The table below lists the formation energy and maximum atomic spin moment of 19 crystals that contain iron, which I calculated with PBE+U in VASP. I have included the mean atomic mass, but it was not calculated in the same sense as the other columns. It comes from the formula alone.

```
crystal	formation energy (eV/atom)	mean atomic mass (u)	max. spin moment of an atom (μB)
HfTlFeF7 (Cmcm)	-3.32	57.2	3.80
RbFe2F5 (Imma)	-2.67	36.5	3.79
FeCoF5 (P2_1/c)	-2.50	30.0	4.41
KNaFe2F7 (Imm2)	-2.84	27.9	4.42
Eu2Al8Fe (P4/mmm)	-0.17	52.3	6.67
Rb5FeNi2O6 (I-42d)	-1.37	49.8	4.11
Ba2CrFeF9 (P2_1)	-3.51	42.6	3.77
HfFeF7 (P2_1/m)	-3.41	40.8	4.42
CsTiFeO4 (Imm2)	-2.59	42.9	4.17
LiFe11O17 (Cm)	-1.70	30.8	4.28
Cs2FeCuF6 (P-3m1)	-2.54	49.9	4.33
In3FeO6 (Pc)	-1.88	49.6	4.29
FeCu2F4 (P4_122)	-1.74	37.0	3.78
Sr2MnFe2O6 (C2/m)	-2.13	39.8	4.01
MgFeAg2F7 (Ima2)	-2.48	39.0	4.42
V2Fe3O8 (Cmce)	-2.03	30.6	3.73
CaTa2Fe2O9 (Cmc2_1)	-2.78	47.0	4.22
VFe2Ni3O8 (R-3m)	-1.69	33.3	4.19
KFeP3O9 (R3)	-2.58	23.7	3.77
```

I can make out no clear relation between mean atomic mass and maximum atomic spin moment in this table. The maximum atomic spin moment ranges from 3.73 μB for V2Fe3O8 up to 6.67 μB for Eu2Al8Fe.